# Effective electron mass and effective hole mass across a set of crystals that contain phosphorus

Each row of the table is one of 6 crystals that contain phosphorus, and the columns give the effective electron mass and effective hole mass. These values were obtained by calculation with PBEsol+SOC in GPAW 26.7.0. The geometry of each crystal comes from an earlier relaxation with PBE, a separate method.

| crystal | structure | electron mass (mₑ) | hole mass (mₑ) |
|---|---|---|---|
| Ga4As3P | Amm2 | 0.03 | 0.06 |
| Ga3AsP2 | Imm2 | 0.07 | 0.14 |
| Al4As3P | Amm2 | 0.30 | 0.24 |
| GaBP2 | R3m | 0.32 | 0.26 |
| AlB2SbP2 | P3m1 | 0.36 | 0.28 |
| Mg2SiSnP4 | I-4 | 0.51 | 0.37 |

Ranking the table by effective hole mass gives the same sequence as ranking it by effective electron mass, with no crystal out of place.